The distance to the site's neighbours and substitution energy of 6 magnesium-doped crystals were obtained from PBEsol calculations performed with VASP and are collected in the table.

| crystal | crystal structure | defect | mean distance to neighbours (Å) | substitution energy (eV) |
|---|---|---|---|---|
| AlBN2 | P3m1 | Mg-doped, −2% biaxial strain in the (0001) plane, cell of 32 atoms | 1.92 | 3.407 |
| Ti5Ge3 | P6_3/mcm | Mg-doped, cell of 32 atoms | 2.67 | 1.605 |
| AlInAs2 | P3m1 | Mg-doped, cell of 36 atoms | 2.59 | 0.314 |
| Al | I4/mmm | Mg-doped, cell of 36 atoms | 2.88 | 0.103 |
| BeAuSb | P6_3mc | Mg-doped, cell of 24 atoms | 2.80 | 0.030 |
| Zn8Ag5 | I-43m | Mg-doped, cell of 26 atoms | 2.85 | -0.345 |

The extremes of the substitution energy are given by Mg-doped AlBN2 with 3.407 eV at the upper end and by Mg-doped Zn8Ag5 with -0.345 eV at the lower end. Crystals with a higher substitution energy tend to have a smaller distance to the site's neighbours. A departure from this tendency is seen for Mg-doped Ti5Ge3 and Mg-doped AlInAs2. Although the substitution energy of Mg-doped Ti5Ge3 (1.605 eV) is higher than that of Mg-doped AlInAs2 (0.314 eV), its distance to the site's neighbours is larger, at 2.67 Å against 2.59 Å.